# Calculated density of states near the Fermi level, maximum shift of a host atom, outward shift of the neighbours and defect formation energy of nitrogen vacancies

The table lists the calculated density of states near the Fermi level, maximum shift of a host atom, outward shift of the neighbours and defect formation energy of 8 nitrogen vacancies. All values were obtained with PBEsol in VASP 6.6.1.

```
crystal    crystal structure                                                                 defect  DOS within 0.4 eV of the Fermi level (states/eV per atom)  max. shift of a host atom (Å)  mean outward shift of neighbours (Å)  defect formation energy (eV)
Ti2CN                   R-3m                                            N vacancy, cell of 27 atoms                                                       0.29                          0.084                                  0.08                           2.7
HfTiN2                P4/mmm                    N vacancy (next to 4 Hf and 2 Ti), cell of 31 atoms                                                       0.41                          0.064                                  0.04                           3.7
ZrHf3C2N2                 Pm                    N vacancy (next to 5 Hf and 1 Zr), cell of 31 atoms                                                       0.23                          0.069                                  0.06                           3.5
Ti4CN3                  Cmmm                              N vacancy (site 1 of 2), cell of 31 atoms                                                       0.35                          0.117                                  0.10                           2.9
HfTiCN                P4/mmm                                            N vacancy, cell of 31 atoms                                                       0.27                          0.154                                  0.13                           2.8
ZrN                NiAs type  N vacancy, +1.5% biaxial strain in the (0001) plane, cell of 35 atoms                                                       0.28                          0.100                                  0.05                          -0.3
Hf4CN3                  R-3m                              N vacancy (site 1 of 2), cell of 31 atoms                                                       0.25                          0.041                                  0.04                           3.5
TaNb3N4                   Cm                    N vacancy (next to 4 Nb and 2 Ta), cell of 23 atoms                                                       0.27                          0.017                                  0.01                           4.8
```

Of the crystals listed, the N vacancy in HfTiCN has the largest outward shift of the neighbours (0.13 Å) and the N vacancy in TaNb3N4 the smallest outward shift of the neighbours (0.01 Å). In general, a larger outward shift of the neighbours is accompanied by a larger maximum shift of a host atom. One deviation from the trend is found when the N vacancy in Ti2CN is compared with the N vacancy in ZrN: with a larger outward shift of the neighbours (0.08 Å against 0.05 Å), the N vacancy in Ti2CN nevertheless has a maximum shift of a host atom that is smaller (0.084 Å against 0.100 Å). Among the crystals in the table, 5 contain carbon. Their mean outward shift of the neighbours is 0.08 Å, while that of the others is 0.03 Å.

Defect energies are reported for neutral defects, with atoms exchanged with the pure elements.